# A table of longitudinal speed of sound and birefringence for crystals of space group I-4 that contain oxygen

The longitudinal speed of sound and birefringence shown for these 8 crystals of space group I-4 that contain oxygen are calculated values, obtained with PBEsol in VASP 6.6.1.

| crystal | longitudinal speed of sound (km/s) | birefringence, extraordinary less ordinary index |
|---|---|---|
| YTaSi2O8 | 7.7 | -0.0396 |
| ZrHfTiSiO8 | 6.7 | -0.1203 |
| ScPO4 | 6.6 | 0.0000 |
| ZrHfTiGeO8 | 6.5 | -0.1354 |
| AlPO4 | 4.7 | 0.0034 |
| MgSO4 | 3.3 | 0.0032 |
| ScAsO4 | 3.0 | 0.0048 |
| ScSbO4 | 2.5 | 0.0035 |

Sorting the table by longitudinal speed of sound reveals a broad trend: crystals with a higher longitudinal speed of sound mostly have a lower birefringence. One pair that goes against it is YTaSi2O8 and ZrHfTiGeO8. Although YTaSi2O8 has the higher longitudinal speed of sound, 7.7 km/s compared with 6.5 km/s, its birefringence of -0.0396 is higher than the -0.1354 of ZrHfTiGeO8. Down a group, the longitudinal speed of sound declines at each step in this series: ScPO4 6.6 km/s, ScAsO4 3.0 km/s, ScSbO4 2.5 km/s.